This table reports calculated maximum shift of a host atom and outward shift of the neighbours for 8 point defects in crystals that contain gallium. The calculations used PET-OMat-S in UPET.

<table>
<tr><th>crystal</th><th>crystal structure</th><th>defect</th><th>max. shift of a host atom (Å)</th><th>mean outward shift of neighbours (Å)</th></tr>
<tr><td>GaAlAs2</td><td>P3m1</td><td>As vacancy (site 1 of 6), cell of 47 atoms</td><td>0.445</td><td>-0.17</td></tr>
<tr><td>GaInN2</td><td>R3m</td><td>In-on-Ga antisite, cell of 28 atoms</td><td>0.160</td><td>0.16</td></tr>
<tr><td>Al3Ga5As8</td><td>Cm</td><td>As-on-Al antisite (site 1 of 3), cell of 32 atoms</td><td>0.145</td><td>0.13</td></tr>
<tr><td>Al2Ga4As5N</td><td>Pm</td><td>As vacancy (site 2 of 5), cell of 23 atoms</td><td>0.516</td><td>-0.15</td></tr>
<tr><td>GaInSbAs</td><td>P3m1</td><td>Sb-on-Ga antisite, cell of 36 atoms</td><td>0.255</td><td>0.21</td></tr>
<tr><td>GaPbBO4</td><td>Pnma</td><td>B vacancy, cell of 27 atoms</td><td>0.452</td><td>0.35</td></tr>
<tr><td>GaN</td><td>R-3m</td><td>N vacancy, cell of 27 atoms</td><td>0.354</td><td>-0.35</td></tr>
<tr><td>GaAs</td><td>zinc blende</td><td>As-on-Ga antisite, cell of 54 atoms</td><td>0.104</td><td>0.10</td></tr>
</table>

No clear relation between outward shift of the neighbours and maximum shift of a host atom is apparent in this table. A mean outward shift of the neighbours of -0.11 Å is found for the 3 crystals that contain nitrogen, against 0.12 Å for the rest.